# Table of band gaps for crystals of space group Cmcm

Here are the band gaps of 8 crystals of space group Cmcm, as obtained from rev-vdW-DF2 calculations with VASP. The calculations do not produce the mean atomic mass. It is taken from the formula.

| crystal | mean atomic mass (u) | band gap (eV) |
|---|---|---|
| CoSbH3 | 36.74 | 0.000 |
| InB2P3 | 38.23 | 0.000 |
| GeS | 52.34 | 0.420 |
| AlB2Sb3 | 68.98 | 0.000 |
| SnS | 75.38 | 0.327 |
| CdSe | 95.69 | 0.000 |
| Sn2SbS2I3 | 100.50 | 0.663 |
| PbS | 119.63 | 1.059 |

There is a tendency for the mean atomic mass to be higher where the band gap is larger. The trend breaks for GeS and CdSe. Although GeS has the larger band gap of the two (0.420 eV and 0.000 eV), its mean atomic mass is lower, at 52.34 u against 95.69 u.